The volume per atom and shortest interatomic distance of crystals of space group R-3m

This table brings together 13 crystals of space group R-3m and reports their volume per atom and shortest interatomic distance, which we compute with PBEsol in the unnamed plane-wave code.

```
crystal  volume per atom (Å³)  shortest distance (Å)
Y                       31.08                  3.485
Re                      14.56                  2.727
YAl3                    18.99                  2.726
CuPt                    13.40                  2.634
NaVSe2                  20.26                  2.554
TaCo3                   11.55                  2.404
Li2Si                   16.37                  2.273
FeAgO2                  12.46                  2.041
TlGaO2                  13.02                  2.039
Hf3N4                   11.78                  2.025
CrPdO2                  11.23                  1.952
B13C2                    7.37                  1.443
B4C                      7.32                  1.331
```

Y has the largest shortest interatomic distance in the table, 3.485 Å, and B4C the smallest, 1.331 Å. The volume per atom and the shortest interatomic distance mostly rise together in this table. NaVSe2 and Re run against this trend: NaVSe2 has the larger volume per atom (20.26 Å³ against 14.56 Å³), yet its shortest interatomic distance is smaller, 2.554 Å against 2.727 Å.